**Computed density and volume per atom for a set of crystals that contain scandium**

The table below lists the density and volume per atom of 12 crystals that contain scandium, calculated with PBE in VASP.

```
crystal              density (g/cm³)  volume per atom (Å³)
ScSi8 (P6/mmm)                  2.83                 17.57
ScZrF4 (P4/mmm)                 4.66                 12.59
ScTeI4 (Cmmm)                   3.98                 47.31
Sc2H3F3 (P-4m2)                 1.96                 15.88
Sc4Ta (Im-3m)                   4.34                 27.62
ScAl3F (P4_2/mcm)               1.70                 28.26
ScInF6 (Fm-3m)                  3.23                 17.61
ScAl2 (cubic Laves)             3.01                 18.21
Sc4GeSe (P4/m)                  2.64                 34.71
Sc4GeSe (I4/mmm)                3.23                 28.42
Sc2Re (P6/mmm)                  8.35                 18.31
Sc4Si (P-1)                     3.16                 21.88
```

Of the crystals listed, ScTeI4 has the largest volume per atom (47.31 Å³) and ScZrF4 the smallest (12.59 Å³). No clear trend links the volume per atom to the density across this set. Dividing the mean atomic mass by the volume per atom gives the density. The factor 1.6605 converts from u per Å³ to g/cm³. Although the volume per atom of ScAl2 (18.21 Å³) is close to that of Sc2Re (18.31 Å³), their density differs markedly: 3.01 g/cm³ against 8.35 g/cm³.